A comparison of density of states near the Fermi level, degree of spin polarisation near the Fermi level and mean nearest-neighbour distance across crystals that contain cobalt

The table below collects the density of states near the Fermi level, degree of spin polarisation near the Fermi level and mean nearest-neighbour distance of 10 crystals that contain cobalt, all of which were calculated with vdW-DF-C09 in SIESTA.

| crystal | structure | DOS within 0.2 eV of the Fermi level (states/eV per atom) | degree of spin polarisation (%) | mean nearest-neighbour distance (Å) |
|---|---|---|---|---|
| CoMo3 | P4/mmm | 1.237 | 17 | 2.65 |
| CoPt | CsCl type | 1.768 | 81 | 2.58 |
| Co2NiIr | Pmm2 | 1.161 | 22 | 2.50 |
| FeCoNiPt | Pmm2 | 1.036 | 60 | 2.49 |
| Co2NiRh | Pmm2 | 1.065 | 32 | 2.49 |
| Co2NiPd | Pmm2 | 1.005 | 72 | 2.48 |
| Co2NiAg | Pmm2 | 1.190 | 72 | 2.48 |
| CoCu3 | P4/mmm | 0.872 | 63 | 2.45 |
| CoCu | Cmmm | 1.044 | 66 | 2.40 |
| LaCo2P2 | I4/mmm | 0.721 | 32 | 2.39 |

Within this set, CoPt has the highest density of states near the Fermi level, at 1.768 states/eV per atom, whereas LaCo2P2 has the lowest density of states near the Fermi level, at 0.721 states/eV per atom. The density of states near the Fermi level and the mean nearest-neighbour distance broadly move together in this set, so that crystals with a higher density of states near the Fermi level mostly show a larger mean nearest-neighbour distance as well. Co2NiAg runs against this tendency: its density of states near the Fermi level of 1.190 states/eV per atom is higher than that of FeCoNiPt (1.036 states/eV per atom), yet its mean nearest-neighbour distance, 2.48 Å, is smaller than the 2.49 Å found for FeCoNiPt.